## Minimum optical phonon frequency and volume per atom in crystals that contain yttrium

I calculated the minimum optical phonon frequency and volume per atom of 13 crystals that contain yttrium with MACE-MPA-0 in MACE, and the table below lists the results.

<table>
<tr><th>crystal</th><th>structure</th><th>min. optical phonon at Γ (cm⁻¹)</th><th>volume per atom (Å³)</th></tr>
<tr><td>Y2Sc3N5</td><td>I4/mmm</td><td>124</td><td>13.0</td></tr>
<tr><td>YAl3N4</td><td>R-3m</td><td>113</td><td>10.0</td></tr>
<tr><td>YWO4</td><td>Cmmm</td><td>91</td><td>13.6</td></tr>
<tr><td>BaYCuRuO5</td><td>P4mm</td><td>68</td><td>13.4</td></tr>
<tr><td>Y2MgSe4</td><td>spinel</td><td>49</td><td>28.8</td></tr>
<tr><td>LuYHg6</td><td>R-3m</td><td>28</td><td>23.4</td></tr>
<tr><td>Y2HfNbO7</td><td>Cm</td><td>-35</td><td>13.8</td></tr>
<tr><td>YScPdO4</td><td>I4mm</td><td>-40</td><td>12.7</td></tr>
<tr><td>KYHf2O6</td><td>Amm2</td><td>-51</td><td>14.0</td></tr>
<tr><td>KYCo2O6</td><td>P4/mmm</td><td>-97</td><td>11.0</td></tr>
<tr><td>YAlGaN3</td><td>Imm2</td><td>-277</td><td>11.2</td></tr>
<tr><td>YScAl2N4</td><td>Pmmm</td><td>-284</td><td>11.2</td></tr>
<tr><td>NaYZr2O6</td><td>Fm-3m</td><td>-306</td><td>14.2</td></tr>
</table>

There is no clear tendency linking the volume per atom to the minimum optical phonon frequency among these crystals. I list imaginary phonon frequencies as negative numbers in the table. Where one appears, the structure is not stable in the form given here.